### Calculated bulk modulus, mean nearest-neighbour distance and shear modulus of crystals of space group Amm2

Below you will find 11 crystals of space group Amm2. Their bulk modulus, mean nearest-neighbour distance and shear modulus were computed with MACE-MPA-0 in MACE.

| crystal | bulk modulus (GPa) | mean nearest-neighbour distance (Å) | shear modulus (GPa) |
|---|---|---|---|
| Ni3Ag3Sn2 | 99 | 2.704 | 27 |
| Fe3Pd2Re3 | 199 | 2.643 | 75 |
| Zn2Be | 87 | 2.505 | 38 |
| Ga2In2SbP3 | 62 | 2.501 | 28 |
| TiVSi4 | 126 | 2.461 | 89 |
| Ga12Co3Ir | 102 | 2.369 | 51 |
| W3MoC4 | 459 | 2.189 | 227 |
| MgHgO2 | 87 | 2.151 | 33 |
| Hf2InTlO6 | 49 | 2.055 | 22 |
| CrNi2B3 | 237 | 1.951 | 121 |
| Cd2Ag2AsPO8 | 89 | 1.831 | 23 |

W3MoC4 comes out on top in bulk modulus, at 459 GPa, while Hf2InTlO6 sits at the bottom with 49 GPa. On the whole, a higher bulk modulus goes with a higher shear modulus in this table. Expect some exceptions.

Compare Ni3Ag3Sn2 with Zn2Be: Ni3Ag3Sn2 has a higher bulk modulus (99 GPa versus 87 GPa), and still its shear modulus of 27 GPa is lower than the 38 GPa of Zn2Be. Cd2Ag2AsPO8 is also an exception when compared with Ga2In2SbP3. Its bulk modulus is higher, 89 GPa compared with 62 GPa, while its shear modulus is lower, 23 GPa compared with 28 GPa.